### Table of formation energy, mean nearest-neighbour distance and density for crystals that contain germanium

Below are the formation energy, mean nearest-neighbour distance and density of 15 crystals that contain germanium, all calculated with SevenNet-0+D3(BJ) in SevenNet 0.13.0.

```
crystal           formation energy (eV/atom)  mean nearest-neighbour distance (Å)  density (g/cm³)
Y2SiGeO7 (Cm)                          -3.01                               1.7895            4.284
Sc2SiGeO7 (C2/m)                       -2.95                               1.7613            3.770
Ti2SiGeO8 (Imm2)                       -2.62                               1.8437            4.679
Si3GeO8 (P3)                           -2.53                               1.6285            2.447
Si3GeO8 (P2)                           -2.45                               1.7784            4.878
Mg2GeSnO6 (R3)                         -2.24                               1.9672            5.236
ZrGePb2O6 (Amm2)                       -2.00                               2.0195            8.011
SiGe2SnO8 (Cmm2)                       -1.96                               1.8607            5.920
SiGe2SnO8 (Imm2)                       -1.95                               1.8564            5.906
Li2Ge2O5 (Ccc2)                        -1.94                               1.7852            3.476
Cd2SiGeO6 (R3)                         -1.81                               1.9026            6.342
GeO2 (Pbcn)                            -1.73                               1.8832            6.192
Si5GeN8 (F-43m)                        -1.00                               1.8374            4.486
Ge3N4 (P6_3/m)                         -0.21                               1.8409            5.207
Si3Ge3As2P4 (Cm)                       -0.07                               2.3168            3.789
```

- Where the mean nearest-neighbour distance is larger, the density tends to be higher too.
- Si3Ge3As2P4 doesn't follow this. Its mean nearest-neighbour distance is larger than that of SiGe2SnO8 (Imm2) (2.3168 Å against 1.8564 Å), yet its density, 3.789 g/cm³, is lower than the 5.906 g/cm³ of SiGe2SnO8 (Imm2).
- Of all the crystals here, Si3Ge3As2P4 has the largest mean nearest-neighbour distance (2.3168 Å) and Si3GeO8 (P3) the smallest (1.6285 Å).